Table: mean nearest-neighbour distance and work function of films with (100) faces that contain silver

Below are mean nearest-neighbour distance and work function of 11 films with (100) faces that contain silver. All values come from PBEsol calculations run in Quantum ESPRESSO 7.5.

```
crystal          crystal structure                    film  mean nearest-neighbour distance (Å)  work function (eV)
Co3Ag(100)                    Pmmn                   6.2 Å                                 2.43               5.016
NiCu2Ag(100)                 I-4m2                   3.7 Å                                 2.46               4.728
CaCoAgAs2(100)               I-4m2                   4.1 Å                                 2.43               4.634
AgAu3Pd(100)                     –  8 Å, Ag at the surface                                 2.79               4.611
Ti2AlCo4Ag(100)               Cmmm                   9.1 Å                                 2.44               4.581
CdAg3(100)                    Pnnm                   7.5 Å                                 2.85               4.545
Cu2AgAuSn2(100)               I4mm                   4.1 Å                                 2.57               4.332
In4CuAg(100)                  I422                  13.5 Å                                 2.74               4.100
BaNiAgP2(100)                I-4m2                   8.2 Å                                 2.45               3.887
Y3AgAu(100)                      –  8 Å, Ag at the surface                                 2.91               3.500
K2Ag2Au(100)                     –  7 Å, Ag at the surface                                 2.94               2.956
```

For Co3Ag(100) and BaNiAgP2(100) the mean nearest-neighbour distance is close, 2.43 Å against 2.45 Å, while the work function clearly differs, 5.016 eV against 3.887 eV. As a rule, though not without exceptions, a crystal with a larger mean nearest-neighbour distance has a smaller work function. Not every pair follows this. For AgAu3Pd(100) the mean nearest-neighbour distance is 2.79 Å, for BaNiAgP2(100) it is 2.45 Å, yet the work function of AgAu3Pd(100), at 4.611 eV, is larger than the 3.887 eV of BaNiAgP2(100).